Listed here are 8 crystals that contain carbon together with their density of states near the Fermi level and maximum atomic spin moment, each obtained from a PBE calculation in CP2K. Before these calculations, each structure was relaxed with PBEsol.

```
crystal    structure  DOS within 0.2 eV of the Fermi level (states/eV per atom)  max. spin moment of an atom (μB)
Nb2CrCN2        Immm                                                      0.530                              2.61
CrMoC2          R-3m                                                      0.458                              1.96
V4GeSnC4        Imm2                                                      0.638                              1.84
NbCrSiC          R3m                                                      0.675                              1.80
VSi4C5          Imm2                                                      0.290                              1.08
TiVCN           P3m1                                                      0.744                              0.46
Nb2Cr2C3      I4/mmm                                                      0.937                              0.00
Ca3TiAs2C      P-6m2                                                      1.047                              0.00
```

On the whole, the density of states near the Fermi level runs against the maximum atomic spin moment. Where the maximum atomic spin moment is larger, the density of states near the Fermi level is usually lower. Not every pair follows it, however. For Nb2CrCN2 the maximum atomic spin moment is 2.61 μB and for VSi4C5 it is 1.08 μB, so Nb2CrCN2 has the larger maximum atomic spin moment, but its density of states near the Fermi level of 0.530 states/eV per atom is higher than the 0.290 states/eV per atom found for VSi4C5.

The calculations leave open whether all of these crystals can be prepared, and some of them exist only as computed structures.